The table lists the elastic constant C12 and minimum optical phonon frequency of 10 crystals that contain tellurium, calculated with PBE in Quantum ESPRESSO.

```
crystal   structure  C12 (GPa)  min. optical phonon at Γ (cm⁻¹)
Ba2TeO         R-3m       44.0                            17.38
MgTe       wurtzite       27.7                            39.52
Zn4TeSe3      P-43m       41.8                            61.64
Zn2TeSe       P-4m2       23.4                            59.40
Y2MgTe4       P-6m2       35.6                            27.74
Al2CdTe4     spinel       40.9                            55.07
Cd5Te2S3      I-4m2       27.3                            27.68
Zn2TeSe        P3m1       36.0                            44.87
Cd2TeSe        P3m1       32.2                            30.19
Y2Te2S        P-6m2       54.2                            39.91
```

The minimum optical phonon frequency and the elastic constant C12 show no clear relation in this table. With 54.2 GPa, Y2Te2S shows the highest elastic constant C12. Zn2TeSe (P-4m2) shows the lowest, with 23.4 GPa.